Each row gives density and band gap for one of 11 crystals of space group R3m that contain strontium. The numbers were calculated with PBE, using CP2K.

\begin{tabular}{lrr}
\hline
crystal & density (g/cm³) & band gap (eV) \\
\hline
K2Ba3Sr3 & 2.49 & 0.0 \\
K2Ba3Sr2Ca & 2.42 & 0.0 \\
K2Ba3SrCa2 & 2.33 & 0.0 \\
SrSnO2 & 5.03 & 1.9 \\
BaSrSO & 4.49 & 2.4 \\
Sr3TiMoO8 & 4.36 & 2.4 \\
BaSrZr2O6 & 5.56 & 3.2 \\
SrZrHfSnO6 & 6.49 & 3.3 \\
SrZrHfPbO6 & 7.52 & 3.4 \\
SrHfO3 & 7.44 & 3.8 \\
SrHfO2F2 & 6.85 & 4.7 \\
\hline
\end{tabular}

Among the entries, 3 contain potassium. Their band gap averages 0.0 eV, while the other crystals average 3.1 eV. On the whole, the band gap is larger in crystals whose density is higher. An example against the trend: SrZrHfPbO6 has a density of 7.52 g/cm³, SrHfO2F2 one of 6.85 g/cm³. The band gap of SrZrHfPbO6 is 3.4 eV, which is smaller than 4.7 eV for SrHfO2F2. With PBE, calculated band gaps usually come out below the measured values.